We compute the mean nearest-neighbour distances of 8 crystals of four elements with PBE+D3(BJ), using VASP, and collect the results in the table below. We derive the mean atomic mass from each formula, independently of the calculations.

```
crystal            mean nearest-neighbour distance (Å)  mean atomic mass (u)
PtSnSe2S2 (P3m1)                                 2.541                  89.3
TaVMo2Se8 (P-6m2)                                2.533                  88.0
TaReSeS3 (P3m1)                                  2.446                  90.4
V2W2Se5S3 (P3m1)                                 2.440                  80.0
TaGaSe2S2 (Pm)                                   2.430                  78.8
Ti2WMoS8 (Pmm2)                                  2.400                  52.7
ScCuBr2F2 (P4mm)                                 2.294                  51.1
Ti2BrN2Cl (Pmm2)                                 2.174                  39.9
```

The table spans mean nearest-neighbour distance values between 2.174 Å, for Ti2BrN2Cl, and 2.541 Å, for PtSnSe2S2. The mean nearest-neighbour distance and the mean atomic mass follow a common trend: where the mean nearest-neighbour distance is larger, the mean atomic mass is usually higher too. Compared with TaReSeS3, PtSnSe2S2 has a larger mean nearest-neighbour distance (2.541 Å against 2.446 Å), yet a lower mean atomic mass (89.3 u against 90.4 u), contrary to the trend.